### Crystals of three elements, calculated volume per atom, band gap and density

The table lists volume per atom, band gap and density for 14 crystals of three elements, calculated with PBE+D4 in CP2K. The mean atomic mass is fixed by the formula and is not a result of the runs.

```
crystal	structure	volume per atom (Å³)	mean atomic mass (u)	band gap (eV)	density (g/cm³)
LiAgH3	R3c	9.28	23.6	0.00	4.22
In3Cu5O4	C2/m	16.77	60.5	0.00	5.99
Hg2BrN	R3m	24.43	123.8	0.00	8.41
Ga3SbAs2	P3m1	24.93	80.1	0.00	5.34
Ga2AsN	P-4m2	16.65	57.1	0.00	5.69
GaInTe2	P6_3mc	32.76	109.9	0.15	5.57
CuAuBr2	P-4m2	23.24	105.1	0.26	7.51
GaAgO2	P6_3/mmc	12.22	52.4	0.60	7.12
NaLi2As	Heusler	16.30	27.9	1.09	2.85
GaInO3	C2/m	12.68	46.5	1.46	6.09
Sr2BrN	R-3m	24.49	67.3	1.91	4.56
AlGaO3	R3m	9.83	28.9	2.57	4.89
AlPO4	P6_3mc	17.90	20.3	5.60	1.89
CsSrF3	cubic perovskite	22.57	55.5	6.20	4.08
```

Mean atomic mass tends to be higher where volume per atom is larger. Compare AlPO4 and GaAgO2. AlPO4 has a larger volume per atom (17.90 Å³ vs 12.22 Å³), but its mean atomic mass is lower: 20.3 u vs 52.4 u.

GaInTe2 has the largest volume per atom at 32.76 Å³. LiAgH3 has the smallest volume per atom at 9.28 Å³. For the 5 crystals that contain oxygen, mean volume per atom is 13.88 Å³. For all others it is 21.63 Å³. Volume per atom is almost the same for Hg2BrN and Sr2BrN, 24.43 Å³ and 24.49 Å³, while mean atomic mass differs clearly: 123.8 u against 67.3 u.